The following table gives volume per atom, lattice parameter c and density for 6 crystals of the NiAs type that contain nitrogen. Each value is a calculated one. The method is PBE, and the program is GPAW.

```
crystal  volume per atom (Å³)  c (Å)  density (g/cm³)
WN                     10.180  5.798             16.1
InN                    13.355  5.694              8.0
YN                     15.020  5.984              5.7
TiN                     9.604  5.126              5.3
ScN                    11.498  5.438              4.3
AlN                     8.666  4.892              3.9
```

The lattice parameter c ranges from 4.892 Å for AlN to 5.984 Å for YN. The lattice parameter c tends to follow the volume per atom. When the volume per atom is larger, the lattice parameter c is mostly larger. An exception is InN. Its volume per atom of 13.355 Å³ is larger than the 10.180 Å³ of WN. Its lattice parameter c of 5.694 Å is smaller than the 5.798 Å of WN. Measured volumes are usually slightly smaller than those from PBE. Densities from PBE are thus slightly too low.